Calculations with PET-MAD-S 1.6, performed in UPET 0.3.1, provide the transverse speed of sound and maximum zone-centre phonon frequency without LO shift of the 9 crystals that contain molybdenum tabulated below.

```
crystal     structure  transverse speed of sound (km/s)  max. phonon at Γ, no LO shift (cm⁻¹)
Zr3Mo3C2N4      P-3m1                              4.12                                641.96
Ti3Mo5N8         Pmm2                              4.72                                579.27
TaMoN2           Pnnm                              3.80                                560.93
W2MoN3          P-62c                              3.04                                550.19
TaWMoAs3         Amm2                              3.09                                274.97
ZrNbMo2          P2/m                              2.44                                234.68
NbMo             Cmme                              2.51                                217.54
TaWMo2        Heusler                              2.61                                215.39
Nb2Mo           P-3m1                              2.06                                168.52
```

The maximum zone-centre phonon frequency without LO shift ranges from 168.52 cm⁻¹ for Nb2Mo to 641.96 cm⁻¹ for Zr3Mo3C2N4. Crystals with a higher transverse speed of sound tend to have a higher maximum zone-centre phonon frequency without LO shift as well, although the relation is not strict.

The trend does not hold for all pairs. The transverse speed of sound of TaWMo2 is higher than that of ZrNbMo2 (2.61 km/s against 2.44 km/s), but its maximum zone-centre phonon frequency without LO shift is lower (215.39 cm⁻¹ against 234.68 cm⁻¹). Although the transverse speed of sound of W2MoN3 (3.04 km/s) is close to that of TaWMoAs3 (3.09 km/s), the two differ clearly in maximum zone-centre phonon frequency without LO shift, with 550.19 cm⁻¹ against 274.97 cm⁻¹.